Films that contain oxygen compared by minimum direct gap and ionisation energy

This table contains calculated values of minimum direct gap and ionisation energy for 7 films that contain oxygen. All calculations were done in Quantum ESPRESSO 7.5 using PBEsol+D3(BJ). The calculations used crystal structures relaxed with PBEsol.

```
crystal         crystal structure                     film  minimum direct gap (eV)  ionisation energy (eV)
K2SCl2O5(010)                   –   11 Å, S at the surface                      3.5                   6.309
GeO2(001)                P4_12_12                    9.0 Å                      2.0                   8.026
K2SeCl2O5(010)                  –  11 Å, Se at the surface                      2.4                   5.932
KClO3(010)                      –   11 Å, O at the surface                      5.1                   6.751
SiGeO4(001)                P2_1/c                    9.3 Å                      2.6                   7.165
In2O3(0001)                  R-3c                    9.7 Å                      1.4                   6.549
SnO2(001)                  rutile                    8.0 Å                      0.6                   6.465
```

With 8.026 eV, GeO2(001) has the highest ionisation energy in the table, while K2SeCl2O5(010) has the lowest, 5.932 eV. No clear relation between the ionisation energy and the minimum direct gap can be seen in this table. For the 3 crystals that contain potassium, the mean ionisation energy is 6.331 eV. The rest have a mean of 7.051 eV.